**Calculated ionisation energy, band gap, electron affinity and surface energy for films that contain germanium**

This table covers 10 films that contain germanium. For each, the ionisation energy, band gap, electron affinity and surface energy were computed with PBEsol. Quantum ESPRESSO was used.

```
crystal,crystal structure,film,ionisation energy (eV),band gap (eV),electron affinity (eV),surface energy (J/m²)
SrGeF6(110),Fm-3m,11.9 Å,8.193,4.832,3.361,0.52
Mg2Ge3O8(100),C2/m,4.9 Å,5.228,3.219,2.009,0.88
Zn2GeO4(110),I-42d,5.0 Å,7.915,2.465,5.450,0.79
GeO2(100),Pbcn,6.5 Å,8.433,1.982,6.450,1.56
CaGeN2(110),I-42d,3.8 Å,4.409,1.665,2.744,1.41
SiGeO4(100),Pmn2_1,8.3 Å,6.883,1.176,5.707,2.25
MgGeSe3(11-20),R3c,9.9 Å,5.186,0.930,4.255,0.09
Ge4SnTe4Se(11-20),R3m,4.2 Å,4.532,0.530,4.003,0.29
Sc2GeTe4(100),I-4m2,8.7 Å,4.708,0.470,4.237,0.36
Ge3SnTe4(010),Cm,8.4 Å,4.532,0.438,4.094,0.33
```

At the top of the range in band gap stands SrGeF6(110), with 4.832 eV. At the bottom stands Ge3SnTe4(010), with 0.438 eV. The band gap and the ionisation energy tend to rise together. A larger band gap is mostly found with a higher ionisation energy. One exception is CaGeN2(110) compared with Sc2GeTe4(100): CaGeN2(110) has the larger band gap of the two (1.665 eV against 0.470 eV), yet its ionisation energy is lower (4.409 eV against 4.708 eV). A mean band gap of 0.479 eV is obtained for the 3 crystals that contain tellurium. The remaining crystals give 2.324 eV.